The distance to the site's neighbours and change in volume per atom of point defects in crystals that contain sulfur

Listed below are the distance to the site's neighbours and change in volume per atom of 11 point defects in crystals that contain sulfur, each of them calculated at the rVV10 level with the unnamed plane-wave code.

```
crystal      crystal structure                      defect  mean distance to neighbours (Å)  change in volume (%)
Bi2S2O                  P4/nmm                      25% Sb                             2.31                 −1.72
Hg3Bi2S2Cl8               C2/m                      25% Pb                             2.89                 −0.25
GeS                       Pnma  Sb-doped, cell of 32 atoms                             2.64                  0.08
V3WTe4S4                  P3m1                     6.25% I                             2.71                  0.24
Zr4Te3Se3S2               P3m1   I-doped, cell of 36 atoms                             3.02                  0.35
ZrHf3S8                   C2/m                    12.5% As                             2.75                  0.38
PtS2                 CdI2 type                    8.33% Sb                             2.66                  0.44
WMo3Te4S4                 P3m1  Se-doped, cell of 48 atoms                             2.60                  0.48
GaS                       R-3m  Hg-doped, cell of 28 atoms                             2.61                  0.81
SiS2                 CdI2 type                    5.56% Se                             2.46                  1.28
MoS2                  P6_3/mmc  Sn-doped, cell of 24 atoms                             3.03                  3.67
```

For the crystals considered here, knowing the distance to the site's neighbours says little about the change in volume per atom, as no consistent relation between them can be seen. Of all the crystals listed, Sn-doped MoS2 shows the largest distance to the site's neighbours (3.03 Å), while the smallest distance to the site's neighbours belongs to Bi2S2O with 25% Sb (2.31 Å).